**Outward shift of the neighbours and maximum gap near the Fermi level of point defects in crystals that contain silicon**

This table holds outward shift of the neighbours and maximum gap near the Fermi level for 9 point defects in crystals that contain silicon, each obtained from GFN1-xTB calculations run in tblite.

| crystal | crystal structure | defect | mean outward shift of neighbours (Å) | max. gap near the Fermi level (eV) |
|---|---|---|---|---|
| SiGe2 | P3m1 | Si-on-Ge antisite (next to 3 Ge and 1 Si), +4.5% biaxial strain in the (0001) plane, cell of 24 atoms | -0.03 | 0.3 |
| Si7Ge3 | Cm | Ge-on-Si antisite (site 4 of 7), cell of 30 atoms | 0.05 | 0.4 |
| Si3C5 | P-43m | C vacancy (next to 1 C), cell of 31 atoms | 0.07 | 0.7 |
| Si7SnC8 | Pm | Si vacancy (site 7 of 7), cell of 31 atoms | 0.33 | 1.4 |
| HfSi2N4 | R3m | Si-on-Hf antisite (4-fold site), cell of 28 atoms | -0.19 | 1.4 |
| ZrSi5N8 | I-4 | Zr-on-Si antisite (site 2 of 2), cell of 28 atoms | 0.23 | 1.6 |
| Si5SnC6 | P3m1 | Sn-on-Si antisite (site 4 of 5), cell of 48 atoms | 0.18 | 1.7 |
| SiC | R3m | C-on-Si antisite, −1% biaxial strain in the (111) plane, cell of 54 atoms | -0.27 | 1.7 |
| Si4SnC5 | I-4 | Sn-on-Si antisite, cell of 30 atoms | 0.20 | 2.0 |

Knowing the outward shift of the neighbours of an entry says little about its maximum gap near the Fermi level in this table.